For 16 crystals of space group R-3m, the band gaps were calculated with GLLB-SC in GPAW 26.7.0. The results are given in the following table. The geometries were taken from an earlier relaxation with PBE. The mean atomic mass listed in the table is obtained from the formula and not from the calculations.

```
crystal  mean atomic mass (u)  band gap (eV)
KNaF2                      25         12.053
NaScF4                     24         10.568
Na2BrCl                    40          8.018
KYS2                       48          4.571
Si5GeN8                    23          4.261
PtPbF6                     65          3.312
ScGaN2                     36          3.235
K4ZnP2                     41          3.123
MgCdS2                     50          2.839
NaBiS2                     74          2.829
PtSn3S8                    67          1.832
ZrSn3S8                    59          1.709
MgPbSe2                    97          1.614
Pb2SeS                    131          1.158
PtPb3S8                    89          0.754
SiGe                       50          0.675
```

In general, crystals with a higher mean atomic mass have a smaller band gap, although the relation is not strict. One exception is NaBiS2, compared with SiGe. Although the mean atomic mass of NaBiS2 is higher (74 u against 50 u), its band gap (2.829 eV) is larger than that of SiGe (0.675 eV). The results for KYS2 and ScGaN2 do not follow the tendency either. KYS2 shows the higher mean atomic mass of the two (48 u compared with 36 u), whereas its band gap, at 4.571 eV, is larger than the value of 3.235 eV obtained for ScGaN2. At 12.053 eV, the band gap of KNaF2 is the largest in this set. That of SiGe, at 0.675 eV, is the smallest.